We calculated elastic constant C12, elastic constant C11, Young's modulus and lattice parameter a for 14 crystals with the zinc-blende structure. The method was PBE. The program was GPAW 26.7.0. The results are listed below.

| crystal | C12 (GPa) | C11 (GPa) | Young's modulus (GPa) | a (Å) |
|---|---|---|---|---|
| WC | 231.1 | 325.57 | 87.6 | 4.70 |
| TiC | 151.9 | 192.47 | 107.6 | 4.73 |
| HfC | 151.3 | 173.98 | 86.9 | 5.06 |
| AlN | 150.6 | 281.46 | 295.4 | 4.41 |
| ZrC | 132.6 | 175.15 | 102.2 | 5.08 |
| CuS | 76.5 | 95.05 | 47.8 | 5.23 |
| BP | 73.9 | 339.61 | 364.3 | 4.55 |
| GaP | 55.9 | 125.15 | 122.0 | 5.54 |
| MgS | 48.6 | 70.17 | 53.0 | 5.69 |
| HgS | 45.3 | 61.23 | 41.8 | 6.01 |
| CuBr | 38.4 | 51.29 | 32.1 | 5.75 |
| CuI | 32.9 | 49.64 | 38.4 | 6.11 |
| MgTe | 29.3 | 44.51 | 33.4 | 6.50 |
| GaBi | 27.6 | 54.73 | 50.7 | 6.44 |

The lattice parameter a ranges from 4.41 Å for AlN to 6.50 Å for MgTe. The lattice parameters a mostly run against the elastic constants C11. A crystal with a higher elastic constant C11 usually has a smaller lattice parameter a. WC and AlN are one exception to this. The elastic constant C11 of WC is higher (325.57 GPa against 281.46 GPa). Its lattice parameter a is larger (4.70 Å against 4.41 Å). In TiC 4.73 Å, ZrC 5.08 Å, HfC 5.06 Å, one element goes down its group of the periodic table. The lattice parameter a rises and falls along the series. For the 4 crystals that contain carbon, the lattice parameter a averages 4.89 Å. For all others it averages 5.62 Å.